# Calculated density of states near the Fermi level and work function of films with (10-10) faces

The table lists the density of states near the Fermi level and work function of 7 films with (10-10) faces, calculated with LDA in SIESTA. Structures: relaxed with PBEsol before these calculations.

```
crystal,crystal structure,film,DOS within 0.2 eV of the Fermi level (states/eV per atom),work function (eV)
MnPdTe2(10-10),P-3m1,7.1 Å,0.6,4.90
Al3Pt2(10-10),P-3m1,10.9 Å,0.3,4.65
HfTiC2(10-10),R-3m,4.6 Å,0.8,3.87
NiPd(10-10),P-3m1,6.9 Å,1.8,5.31
Pt2Si(10-10),P-62m,16.9 Å,0.2,5.23
MgScPtSi(10-10),P6_3mc,3.7 Å,1.1,2.22
Zr3CN2(10-10),P-3m1,5.6 Å,0.5,3.27
```

The density of states near the Fermi level ranges from 0.2 states/eV per atom for Pt2Si(10-10) to 1.8 states/eV per atom for NiPd(10-10). No clear link between work function and density of states near the Fermi level appears in these values. NiPd(10-10) and Pt2Si(10-10) have nearly the same work function (5.31 eV, 5.23 eV) but clearly different densities of states near the Fermi level (1.8 states/eV per atom, 0.2 states/eV per atom).